Tabulated mean nearest-neighbour distance, minimum optical phonon frequency and maximum zone-centre phonon frequency without LO shift for crystals that contain bismuth

In the table that follows, 15 crystals that contain bismuth are listed together with their mean nearest-neighbour distance, minimum optical phonon frequency and maximum zone-centre phonon frequency without LO shift, as calculated with MACE-MPA-0 in MACE.

| crystal | mean nearest-neighbour distance (Å) | min. optical phonon at Γ (cm⁻¹) | max. phonon at Γ, no LO shift (cm⁻¹) |
|---|---|---|---|
| TiAlBi2O6 (R-3) | 2.0459 | 85.03 | 606.77 |
| LaRu2BiO6 (R32) | 2.1254 | −115.60 | 482.31 |
| KHf2BiO6 (Pmm2) | 2.1600 | −37.42 | 732.65 |
| Bi2SeO2 (I4/mmm) | 2.5349 | 26.74 | 417.44 |
| In3BiAsP (Pm) | 2.6810 | 24.92 | 277.85 |
| MnCdBi2 (P4/nmm) | 3.0595 | −38.44 | 136.69 |
| Co3Bi2P2 (C2/m) | 2.3399 | 63.71 | 339.00 |
| Ba2SrBiP (P4/mmm) | 3.2214 | 33.66 | 178.63 |
| SrCdFeBi (I4/mmm) | 2.9949 | −52.91 | 179.55 |
| SmCuBiO4 (I4mm) | 2.1772 | 80.43 | 459.96 |
| ScGaBi2O6 (R-3) | 2.1119 | 85.81 | 624.58 |
| KGe2BiO6 (I-42m) | 2.0628 | −155.08 | 655.00 |
| Lu2BiP (P4/nmm) | 2.6966 | 27.06 | 338.61 |
| Sr4Bi2PN (Amm2) | 2.8723 | −95.32 | 343.57 |
| ZnGeBi2O6 (R3) | 2.0275 | 83.22 | 602.44 |

As a rule, though not without exceptions, the crystals with the higher maximum zone-centre phonon frequencies without LO shift are those with the smaller mean nearest-neighbour distances. The tendency does not hold for KHf2BiO6 and ZnGeBi2O6. Here KHf2BiO6 has the higher maximum zone-centre phonon frequency without LO shift (732.65 cm⁻¹, against 602.44 cm⁻¹ for ZnGeBi2O6), but its mean nearest-neighbour distance, 2.1600 Å, is larger than the 2.0275 Å found for ZnGeBi2O6. A nearly equal maximum zone-centre phonon frequency without LO shift is found for Co3Bi2P2 (339.00 cm⁻¹) and Sr4Bi2PN (343.57 cm⁻¹), whereas the mean nearest-neighbour distance is 2.3399 Å for the former and 2.8723 Å for the latter.

Where a phonon frequency appears as negative in the table, an imaginary frequency is meant, and the structure is thereby shown not to be stable in this form.